Below you will find 10 films that contain oxygen, each with its electron affinity, band gap and ionisation energy as calculated in SIESTA with PBE+D3(BJ). The structures were not relaxed with the same method. That step had been done with PBEsol beforehand.

```
crystal	crystal structure	film	electron affinity (eV)	band gap (eV)	ionisation energy (eV)
CdO(10-10)	wurtzite	15.7 Å	5.285	0.258	5.5
ZnSb2O6(001)	P4_2/mnm	18.7 Å	6.217	0.625	6.8
GeSnO4(100)	Cmmm	12.9 Å	7.114	0.722	7.8
MgZn2CdO4(010)	Cm	6.6 Å	4.176	1.596	5.8
Bi2SeO2(101)	I4/mmm	3.7 Å	3.307	1.644	5.0
SnO2(0001)	P3_121	8.3 Å	5.444	1.779	7.2
GeO2(100)	rutile	8.9 Å	6.155	2.081	8.2
MgZnO2(11-20)	R3m	4.9 Å	2.907	2.208	5.1
SiGeN2O(100)	P2_1	14.4 Å	3.750	2.986	6.7
SiO2(001)	P4_12_12	8.8 Å	4.351	3.760	8.1
```

Of the crystals in the table, GeO2(100) has the highest ionisation energy (8.2 eV) and Bi2SeO2(101) the lowest ionisation energy (5.0 eV). On the whole, the ionisation energy goes up with the electron affinity: where the electron affinity is larger, the ionisation energy is mostly higher too.

An example that does not fit is ZnSb2O6(001), whose electron affinity of 6.217 eV is larger than the 4.351 eV of SiO2(001), while its ionisation energy, at 6.8 eV, is lower than the 8.1 eV of SiO2(001). Likewise, CdO(10-10) has a larger electron affinity than SiGeN2O(100) (5.285 eV and 3.750 eV), but the ionisation energy of CdO(10-10) is lower than that of SiGeN2O(100), with 5.5 eV against 6.7 eV. ZnSb2O6(001) and GeO2(100) have nearly the same electron affinity (6.217 eV and 6.155 eV), but their ionisation energy differs clearly: 6.8 eV against 8.2 eV.